Sheets that contain chlorine and their energy above the bulk, layer spacing and band gap

Table entries give the energy above the bulk, layer spacing and band gap for 12 sheets that contain chlorine. These values come from PBE+D3(BJ) calculations carried out in the unnamed plane-wave code.

| crystal | form | energy above the bulk (J/m²) | layer spacing (Å) | band gap (eV) |
|---|---|---|---|---|
| CuHClF | 4 layers | 0.911 | 5.61 | 0.0 |
| VClO | 2 layers | 0.271 | 7.83 | 0.0 |
| Cu2WP2Cl2 | 4 layers | 0.468 | 5.07 | 0.0 |
| TiCl3 | 3 layers | 0.246 | 5.89 | 0.0 |
| TaAsCl | 3 layers | 0.555 | 6.95 | 0.0 |
| Zn2NCl | 3 layers | 0.383 | 6.47 | 0.0 |
| CuCl2 | 2 layers | 0.222 | 5.75 | 0.2 |
| LuTlAsCl | 2 layers | 0.291 | 8.12 | 1.0 |
| NiCl2 | 3 layers | 0.244 | 5.74 | 1.1 |
| CdCl2 | 5 layers | 0.199 | 5.87 | 3.6 |
| LuYCl6 | 2 layers | 0.165 | 6.00 | 4.9 |
| AlCl3 | 3 layers | 0.192 | 5.88 | 5.2 |

The energy above the bulk ranges from 0.165 J/m² for LuYCl6 to 0.911 J/m² for CuHClF. Where the band gap is larger, the energy above the bulk is mostly lower. The tendency does not hold for LuTlAsCl and TiCl3. Of the two, LuTlAsCl has the larger band gap, at 1.0 eV compared with 0.0 eV. Its energy above the bulk, however, is higher: 0.291 J/m² compared with 0.246 J/m². The mean energy above the bulk is 0.534 J/m² for the 3 crystals that contain copper. It is 0.283 J/m² for all other crystals in the table.